The table lists 17 films with (10-10) faces together with their mean nearest-neighbour distance, work function and surface energy. All values were calculated with PBEsol in GPAW.

```
crystal         crystal structure    film  mean nearest-neighbour distance (Å)  work function (eV)  surface energy (J/m²)
RhB(10-10)              NiAs type  11.6 Å                               2.0847               4.474                  2.703
AlCu(10-10)                  R-3m   6.4 Å                               2.4899               4.356                  1.141
TaNb2N3(10-10)                R32   7.3 Å                               2.1289               4.162                  3.318
AlGa(10-10)                  R-3m  10.0 Å                               2.7745               4.162                  0.739
CuAuSn2(10-10)              P-3m1   7.3 Å                               2.6292               4.257                  0.861
Hf2TiN3(10-10)              P-3m1  10.8 Å                               2.1003               4.006                  2.954
Ta2NbC3(10-10)              P-3m1   8.2 Å                               2.0788               4.278                  3.656
Zn(10-10)                     hcp  11.3 Å                               2.5860               4.352                  0.838
YGaPb(10-10)                P-62m   6.6 Å                               2.8657               3.592                  0.879
AuPt(10-10)                  R-3m   6.5 Å                               2.7252               5.614                  1.578
PtSn(10-10)             NiAs type   7.1 Å                               2.6745               4.375                  1.103
Li5Al4(10-10)               P-3m1   7.7 Å                               2.6848               3.411                  0.977
Al3Cu(10-10)                P-3m1   4.8 Å                               2.5543               4.296                  0.768
YGaPt(10-10)                P-62m  12.6 Å                               2.7124               3.401                  1.653
VP(10-10)               NiAs type   8.0 Å                               2.3271               4.833                  1.897
ZrCdN2(10-10)                R-3m   5.7 Å                               2.0241               3.885                  1.966
NiBi(10-10)             NiAs type  10.7 Å                               2.5959               4.204                  0.866
```

Most crystals with a larger mean nearest-neighbour distance have a lower surface energy. This is a tendency, not a strict rule. Not every pair fits. Compare AuPt(10-10) (mean nearest-neighbour distance 2.7252 Å, surface energy 1.578 J/m²) with Al3Cu(10-10) (mean nearest-neighbour distance 2.5543 Å, surface energy 0.768 J/m²). The mean nearest-neighbour distance is larger for AuPt(10-10), and yet the surface energy is higher.

The same kind of exception appears for YGaPt(10-10) and Zn(10-10). Although YGaPt(10-10) has the larger mean nearest-neighbour distance of the two (2.7124 Å against 2.5860 Å), its surface energy of 1.653 J/m² is higher than that of Zn(10-10), which is 0.838 J/m². Of all the crystals here, Ta2NbC3(10-10) has the highest surface energy, with 3.656 J/m². The lowest surface energy is found for AlGa(10-10), with 0.739 J/m².